The table below lists the electron affinity and ionisation energy of 9 sheets that contain aluminium, as calculated with PBE in VASP 6.6.1.

\begin{tabular}{lrr}
\hline
crystal & electron affinity (eV) & ionisation energy (eV) \\
\hline
LiAlI4 & 4.31 & 5.99 \\
AlInCdTe4 & 4.31 & 4.50 \\
AlInSe2 & 4.16 & 5.74 \\
AlAs & 3.94 & 5.21 \\
Al2GaSe2S & 3.80 & 5.92 \\
LiAlBr4 & 3.64 & 6.83 \\
LiAlCl4 & 3.02 & 7.62 \\
Ga3AlN4 & 2.88 & 5.30 \\
AlN & 2.41 & 5.32 \\
\hline
\end{tabular}

In these data the ionisation energy shows no consistent dependence on the electron affinity. Averaged over the 3 crystals that contain lithium, the ionisation energy is 6.81 eV. For the remaining crystals the average is 5.33 eV.